For each of 10 crystals of space group P4/mmm, the table lists the elastic constant C44 and elastic constant C12. These are computed values, obtained with PBE as implemented in GPAW 26.7.0.

| crystal | C44 (GPa) | C12 (GPa) |
|---|---|---|
| HfAl | 95.98 | 74.35 |
| Mg2CdBiCl3 | 17.56 | 18.03 |
| ZrVC2 | 156.91 | 151.63 |
| Mn3Zn2Al | 106.45 | 38.50 |
| VMoC2 | 156.98 | 232.34 |
| ZnNi | 106.28 | 86.26 |
| Ga2Co | 44.97 | 44.79 |
| Ba2ZrPbO6 | 70.36 | 66.37 |
| Ta2SiC | 77.28 | 202.87 |
| Mg2CdSbCl3 | 19.99 | 19.00 |

There is a tendency for the elastic constant C12 to be higher when the elastic constant C44 is higher. One exception is Mn3Zn2Al. Its elastic constant C44 is higher than that of Ta2SiC (106.45 GPa against 77.28 GPa), and still its elastic constant C12, at 38.50 GPa, is lower than that of Ta2SiC, at 202.87 GPa. Of the crystals in the table, VMoC2 has the highest elastic constant C12 (232.34 GPa) and Mg2CdBiCl3 the lowest (18.03 GPa). The mean elastic constant C12 is 195.61 GPa for the 3 crystals that contain carbon and 49.61 GPa for all others.

Whether each of these crystals can be made is not something these calculations answer. Some of them exist only on paper.